Each row holds one of 15 point defects in crystals that contain lithium, together with its maximum atomic spin moment and maximum gap near the Fermi level. The values come from PBEsol calculations run in GPAW. For the crystal structures, a prior relaxation with PBE was used.

| crystal | crystal structure | defect | max. spin moment of an atom (μB) | max. gap near the Fermi level (eV) |
|---|---|---|---|---|
| Li3PO4 | Pmn2_1 | Mg-doped, cell of 32 atoms | 0.10 | 4.60 |
| Li2BrCl | P4/mmm | Mg-doped, cell of 32 atoms | 0.18 | 4.14 |
| LiPF6 | R-3 | Li interstitial, +3% biaxial strain in the (0001) plane, cell of 33 atoms | 0.33 | 4.02 |
| Li5TaO5 | C2/m | 10% F | 0.35 | 3.76 |
| LiTaO3 | R-3 | 25% W | 0.60 | 3.57 |
| Li2TaNbO6 | R3 | Pb-doped, cell of 40 atoms | 0.20 | 3.30 |
| Li16Nb2N8O | R-3 | F interstitial, cell of 28 atoms | 0.05 | 3.26 |
| CsLiBr2 | P4/nmm | Br vacancy (6-fold site), cell of 31 atoms | 0.03 | 3.20 |
| LiNbO3 | R3c | Li-on-Nb antisite, cell of 40 atoms | 0.55 | 2.67 |
| Li2S | antifluorite | Cd-doped, cell of 48 atoms | 0.16 | 2.64 |
| Li2AlGaO4 | C222_1 | Sn-doped, cell of 32 atoms | 0.17 | 2.55 |
| CsLiSO4 | P6_3 | S vacancy, cell of 27 atoms | 0.93 | 2.38 |
| LiYS2 | R-3m | 25% Ti | 0.66 | 1.12 |
| LiH2N | Fddd | 25% Si | 0.24 | 0.67 |
| Li3SbTe4 | P-43m | As-doped, cell of 32 atoms | 0.24 | 0.33 |

Between maximum gap near the Fermi level and maximum atomic spin moment there is no evident trend across the listed crystals. With maximum gap near the Fermi level values of 2.67 eV and 2.64 eV, the Li-on-Nb antisite in LiNbO3 and Cd-doped Li2S are almost alike in this respect. Their maximum atomic spin moment, however, differs clearly, at 0.55 μB and 0.16 μB. Of all entries, Mg-doped Li3PO4 has the largest maximum gap near the Fermi level (4.60 eV) and As-doped Li3SbTe4 the smallest (0.33 eV).